The table gives formation energy and volume per atom of 7 crystals of space group P4/nmm that contain oxygen. These are calculated values, obtained with SevenNet-l3i5+D3(BJ) in SevenNet. The mean atomic mass is not a calculated result. It follows from the formula.

| crystal | formation energy (eV/atom) | volume per atom (Å³) | mean atomic mass (u) |
|---|---|---|---|
| RbTlO | −0.8639 | 31.9 | 101.9 |
| LaIO | −3.0106 | 26.1 | 93.9 |
| LaBiS2O | −1.8911 | 22.4 | 85.6 |
| BaTiSnPbO6 | −2.3349 | 13.4 | 60.7 |
| LiHO | −1.5952 | 8.4 | 8.0 |
| RbKO | −1.0292 | 24.3 | 46.9 |
| Na2InH4ClO4 | −1.3966 | 13.1 | 22.0 |

The formation energy ranges from −3.0106 eV/atom for LaIO to −0.8639 eV/atom for RbTlO. In this table the formation energy and the volume per atom show no clear relation. The calculations say nothing about whether all these crystals can be made. Some exist only on paper.